## Crystals of space group P1 that contain phosphorus: band gaps

This brief covers 6 crystals of space group P1 that contain phosphorus. The band gaps in the table come from my PBEsol calculations in VASP. The geometries come from an earlier relaxation with PBE. Mean atomic masses come from the chemical formulas and are not part of the computed results. I expect these band gaps to be smaller than measured ones, as is usual with PBEsol.

\begin{tabular}{lrr}
\hline
crystal & band gap (eV) & mean atomic mass (u) \\
\hline
Ga7Sb3As3P & 0.000 & 79.22 \\
Nb4AsP3 & 0.000 & 67.43 \\
In7Sb3As3P & 0.000 & 101.77 \\
Ga7Sb3As2P2 & 0.157 & 76.08 \\
Al2In4As5P & 0.276 & 76.57 \\
NaAgBi2P4Se12 & 1.665 & 81.02 \\
\hline
\end{tabular}

For the 3 entries that contain antimony, the mean band gap comes to 0.052 eV. For the others it is 0.647 eV. In this table, the mean atomic mass and the band gap show no clear relation.